## Formation energy, lattice parameter a and net spin moment per atom of crystals with the spinel structure

For 18 crystals with the spinel structure, the formation energy, lattice parameter a and net spin moment per atom were calculated with PBEsol using Quantum ESPRESSO 7.5, and the results are collected in the table below. The mean atomic mass needs no calculation, since it follows from the formula alone.

```
crystal,formation energy (eV/atom),mean atomic mass (u),a (Å),net moment per atom (μB)
Al2CuO4,-2.322,25.9,8.087,0.143
MnCr2O4,-1.868,31.8,8.347,0.143
AlFe2O4,-1.827,29.0,8.248,1.286
LiCu2F4,-1.701,30.0,8.567,0.143
Ga2FeO4,-1.632,37.0,8.374,0.576
AlCo2O4,-1.584,29.8,8.145,0.997
MnIn2O4,-1.566,49.8,8.991,0.000
Ni2SiO4,-1.545,29.9,8.025,0.571
GaFe2O4,-1.454,35.1,8.354,1.286
MgNi2O4,-1.366,29.4,8.192,0.286
GeFe2O4,-1.323,35.5,8.344,1.143
AlRu2O4,-1.287,41.9,8.334,0.144
ZnNi2O4,-1.038,35.3,8.158,0.284
CdNi2O4,-0.887,42.0,8.447,0.281
Cr2CdS4,-0.716,49.2,10.158,0.857
MgCr2Se4,-0.679,63.5,10.607,0.857
Fe2GeN4,-0.070,34.3,7.996,0.571
Fe2GeC4,1.060,33.2,8.153,0.372
```

The largest lattice parameter a here is that of MgCr2Se4, 10.607 Å, and the smallest is found for Fe2GeN4, 7.996 Å. There is a general tendency for the mean atomic mass to rise with the lattice parameter a: a larger lattice parameter a mostly goes with a higher mean atomic mass.

The trend does not hold everywhere. Compare AlFe2O4 and Fe2GeN4, with a lattice parameter a of 8.248 Å and 7.996 Å respectively. Although AlFe2O4 has the larger lattice parameter a, its mean atomic mass of 29.0 u is lower than the 34.3 u found for Fe2GeN4. The mean lattice parameter a is 9.704 Å among the 3 crystals that contain chromium and 8.294 Å among the remainder.